Point defects in crystals that contain aluminium: change in volume per atom and distance to the site's neighbours

Let's look at 13 point defects in crystals that contain aluminium. We use GPAW 26.7.0 with PBE to calculate their change in volume per atom and distance to the site's neighbours, and the table sums them up.

\begin{tabular}{lrrrr}
\hline
crystal & crystal structure & defect & change in volume (\%) & mean distance to neighbours (Å) \\
\hline
AlGaO3 & Cm & 16.7\% P & 20.32 & 2.483 \\
AlIn5N6 & P3m1 & As-doped, cell of 48 atoms & 2.82 & 2.482 \\
HfAlPd & half-Heusler & 25\% Ag & 1.06 & 2.727 \\
AlIn2As3 & I-4m2 & Ga-doped, cell of 30 atoms & 0.20 & 2.534 \\
Ta3AlC2 & P6\_3/mmc & 25\% Zn & 0.06 & 2.983 \\
HfAl2 & cubic Laves & 3.12\% Au & 0.06 & 2.622 \\
CaAl2 & cubic Laves & 6.25\% La & 0.01 & 3.367 \\
Al4W & I4/m & Mo-doped, cell of 25 atoms & -0.05 & 2.792 \\
AlGa3SbAs3 & P3m1 & Si-doped, cell of 32 atoms & -0.10 & 2.463 \\
Al3Ga3As4P2 & P3m1 & 16.7\% Si & -0.32 & 2.389 \\
AlGa2Sb3 & P3m1 & 12.5\% Zn & -0.54 & 2.650 \\
AlIn5Sb6 & Cm & 20\% Cd & -0.85 & 2.826 \\
Al4Ga2As5P & P3m1 & 6.25\% Be & -1.19 & 2.305 \\
\hline
\end{tabular}

Distance to the site's neighbours goes up and down with no clear relation to change in volume per atom in these crystals.